# Films with (110) faces: surface energy relative to the bulk and H2 and minimum direct gap

This table lists surface energy relative to the bulk and H2 and minimum direct gap for 12 films with (110) faces. All values were calculated with PBE in GPAW.

```
crystal       crystal structure              film  surface energy against bulk and H2 (J/m²)  minimum direct gap (eV)
GeSn(110)           zinc blende  11.0 Å, H-capped                                      0.424                      0.3
Sn(110)                 diamond   7.0 Å, H-capped                                      0.454                      0.7
Si2Sn(110)                 Imma   3.9 Å, H-capped                                      0.191                      3.0
SiGe2Sn(110)              I-42d   6.3 Å, H-capped                                      0.327                      1.5
SiC(110)            zinc blende  10.8 Å, H-capped                                     -0.093                      1.9
Ge(110)                    Ia-3   7.5 Å, H-capped                                      0.397                      0.5
SiSn(110)           zinc blende  10.7 Å, H-capped                                      0.284                      1.1
Si(110)                 diamond  15.5 Å, H-capped                                      0.145                      0.9
Ge5Sn(110)                 C2/m   7.9 Å, H-capped                                      0.434                      1.3
SiGe(110)           zinc blende   5.9 Å, H-capped                                      0.229                      1.5
SnC(110)            zinc blende   9.0 Å, H-capped                                     -0.239                      1.7
C(110)                  diamond   8.8 Å, H-capped                                     -0.806                      2.1
```

The surface energies relative to the bulk and H2 mostly run against the minimum direct gaps. A crystal with a larger minimum direct gap usually has a lower surface energy relative to the bulk and H2. SiGe2Sn(110) and Si(110) run against this tendency. The minimum direct gap of SiGe2Sn(110) is larger, at 1.5 eV against 0.9 eV. Yet its surface energy relative to the bulk and H2 is higher, at 0.327 J/m² against 0.145 J/m². The 3 crystals that contain carbon have a mean surface energy relative to the bulk and H2 of -0.379 J/m². The others have a mean of 0.321 J/m². The surface energy relative to the bulk and H2 ranges from -0.806 J/m² for C(110) to 0.454 J/m² for Sn(110).